## Computed values of effective electron mass and band gap for crystals that contain tellurium

Using LDA in SIESTA 5.4.2, the effective electron mass and band gap were calculated for 8 crystals that contain tellurium, and these values make up the table below. Before these calculations, the structures of the crystals had been relaxed with a different method, PBE. The mean atomic mass is included for comparison, and it is obtained from the chemical formula rather than from the calculations.

| crystal | structure | electron mass (mₑ) | band gap (eV) | mean atomic mass (u) |
|---|---|---|---|---|
| W2TeO9 | Cm | 0.54 | 1.04 | 53.27 |
| Mg4Te2SeS | Imm2 | 0.24 | 0.83 | 57.93 |
| Mg3Cd3TeS5 | P31m | 0.16 | 1.54 | 58.17 |
| Sc2GeTe2S2 | I-4m2 | 0.47 | 0.33 | 68.84 |
| Ge6Sn3Te3Se2S4 | Cm | 0.21 | 0.40 | 81.16 |
| Mg3Cd3Te5S | P31m | 0.11 | 1.15 | 90.02 |
| MgZnCd2Te4 | Cm | 0.08 | 0.87 | 103.11 |
| Bi2Sb2Te5Se | Cm | 0.12 | 0.40 | 137.85 |

Crystals with a higher mean atomic mass tend to have a smaller effective electron mass, although this is a general tendency and not a strict rule. Not all crystals fit this pattern, as the case of Sc2GeTe2S2 and Mg4Te2SeS shows: the mean atomic mass of Sc2GeTe2S2 is higher (68.84 u against 57.93 u), while its effective electron mass is larger (0.47 mₑ against 0.24 mₑ). The two ends of the range of effective electron mass are W2TeO9, with the largest effective electron mass of 0.54 mₑ, and MgZnCd2Te4, with the smallest effective electron mass of 0.08 mₑ.